**Outward shift of the neighbours, density of states near the Fermi level and defect formation energy of point defects in crystals that contain indium**

We calculated the outward shift of the neighbours, density of states near the Fermi level and defect formation energy of 13 point defects in crystals that contain indium with r2SCAN, using the unnamed plane-wave code. The results are collected in the table.

| crystal | crystal structure | defect | mean outward shift of neighbours (Å) | DOS within 0.4 eV of the Fermi level (states/eV per atom) | defect formation energy (eV) |
|---|---|---|---|---|---|
| AlInSbN | P3m1 | In-on-Sb antisite, cell of 36 atoms | 0.04 | 0.175 | 0.77 |
| GaIn2Sb3 | P3m1 | In-on-Sb antisite (next to 4 In), cell of 24 atoms | −0.01 | 0.187 | 1.41 |
| In4AgSbSe8 | R3m | Sb-on-In antisite (4-fold site), cell of 28 atoms | 0.11 | 0.042 | 1.46 |
| Hf2InN | P6_3/mmc | Hf-on-In antisite, cell of 32 atoms | 0.01 | 0.402 | 0.68 |
| In3Te4 | Fd-3m | Te-on-In antisite (6-fold site), cell of 28 atoms | 0.07 | 0.410 | 2.72 |
| Ca2In8Ag | P4/mmm | Ca vacancy, cell of 32 atoms | −0.11 | 0.407 | 1.80 |
| Sc3InO | Pm-3m | In vacancy, cell of 34 atoms | 0.00 | 0.700 | 3.70 |
| In3Cu8Ag | R3m | Cu vacancy (site 2 of 4), cell of 35 atoms | −0.02 | 0.368 | 0.91 |
| LiLaIn6 | P4/mmm | La-on-Li antisite, cell of 32 atoms | 0.11 | 0.459 | −1.29 |
| YIn5Co | P4/mmm | Co vacancy, cell of 27 atoms | −0.02 | 0.416 | 0.38 |
| In4As2PN | R3m | In vacancy (next to 1 N), cell of 31 atoms | 0.22 | 0.270 | 4.63 |
| KIn9Co2 | P6/mmm | In vacancy (2-fold site), cell of 23 atoms | 0.07 | 0.512 | 1.90 |
| In2Ag3Au3 | Pmm2 | Ag-on-Au antisite (next to 6 Ag and 6 Au), cell of 32 atoms | 0.00 | 0.276 | −0.03 |

In this table, the outward shift of the neighbours and the defect formation energy showed no clear relation to each other. The In vacancy in In4As2PN came out with the highest defect formation energy, 4.63 eV, while the La-on-Li antisite in LiLaIn6 had the lowest defect formation energy, −1.29 eV.

Each defect was neutral, and atoms were exchanged with the pure elements in computing its energy.